In this example we computed the maximum shift of a host atom and outward shift of the neighbours of 7 lutetium vacancies. Every calculation used SevenNet-l3i5 and was run in SevenNet.

```
crystal   crystal structure                        defect  max. shift of a host atom (Å)  mean outward shift of neighbours (Å)
LuS               rock salt  Lu vacancy, cell of 31 atoms                          0.027                                   0.0
LuPO4              I4_1/amd  Lu vacancy, cell of 35 atoms                          0.093                                   0.1
LuGaO3                 C2/m  Lu vacancy, cell of 29 atoms                          0.746                                   0.3
LuYAl2O6               Imm2  Lu vacancy, cell of 39 atoms                          0.257                                   0.2
LuScBiSb                R3m  Lu vacancy, cell of 27 atoms                          0.089                                  -0.1
LuIr              CsCl type  Lu vacancy, cell of 31 atoms                          0.144                                   0.1
Lu2CdS4              spinel  Lu vacancy, cell of 27 atoms                          0.134                                   0.0
```

Looking down the maximum shift of a host atom column, we found the largest value for the Lu vacancy in LuGaO3 (0.746 Å) and the smallest for the Lu vacancy in LuS (0.027 Å). When we sorted the crystals by outward shift of the neighbours, the maximum shift of a host atom mostly rose along with it: where the outward shift of the neighbours was larger, the maximum shift of a host atom was usually larger too.

The trend breaks for the Lu vacancy in LuS and the Lu vacancy in LuScBiSb. Although the outward shift of the neighbours of the Lu vacancy in LuS is larger (0.0 Å, compared with -0.1 Å for the Lu vacancy in LuScBiSb), the maximum shift of a host atom of the Lu vacancy in LuS is smaller (0.027 Å, compared with 0.089 Å). We split the table into two groups. The 3 crystals that contain oxygen had a mean maximum shift of a host atom of 0.365 Å, and the rest had a mean of 0.099 Å.